### Results for sheets that contain tellurium: effective hole mass and mean nearest-neighbour distance

Each of the 8 sheets that contain tellurium in the table was calculated with PBEsol in GPAW, and the rows give the resulting effective hole mass and mean nearest-neighbour distance.

| crystal | hole mass (mₑ) | mean nearest-neighbour distance (Å) |
|---|---|---|
| Mo3TeSe5 | 0.685 | 2.534 |
| W2TeSe3 | 0.471 | 2.553 |
| W3TeS5 | 0.466 | 2.430 |
| PtTe2 | 0.458 | 2.669 |
| Sc3BiTe3Se3 | 0.349 | 2.730 |
| AlGaIn4Te3Se3 | 0.256 | 2.582 |
| GaInTe2 | 0.233 | 2.673 |
| GeTe | 0.071 | 2.698 |

The mean nearest-neighbour distance spans from 2.430 Å for W3TeS5 to 2.730 Å for Sc3BiTe3Se3. The effective hole mass and the mean nearest-neighbour distance move mostly in opposite directions: a larger effective hole mass usually goes with a smaller mean nearest-neighbour distance. Sc3BiTe3Se3 and GaInTe2 go against this tendency: Sc3BiTe3Se3 has the larger effective hole mass (0.349 mₑ against 0.233 mₑ), yet its mean nearest-neighbour distance is larger, 2.730 Å against 2.673 Å.